# Data set of crystals of two elements: minimum direct gaps

For 7 crystals of two elements we calculated the minimum direct gaps with SCAN, using GPAW, and collected the results in the table below. The crystal structures were relaxed beforehand with a different method, PBEsol. Keep in mind that the mean atomic mass is fixed by the formula alone and is not a calculated result.

```
crystal            minimum direct gap (eV)  mean atomic mass (u)
SnC (wurtzite)                        1.14                  65.4
RuO2 (fluorite)                       1.63                  44.4
GaP (zinc blende)                     2.41                  50.3
ZnS (wurtzite)                        2.79                  48.7
SiO2 (P6_322)                         6.17                  20.0
CO2 (Ima2)                            7.94                  14.7
BN (zinc blende)                      9.53                  12.4
```

Across the table, a higher mean atomic mass tends to go with a smaller minimum direct gap. Compare GaP with RuO2. Although GaP has the higher mean atomic mass (50.3 u, against 44.4 u), its minimum direct gap of 2.41 eV is larger than the 1.63 eV of RuO2. The minimum direct gap ranges from 1.14 eV for SnC to 9.53 eV for BN.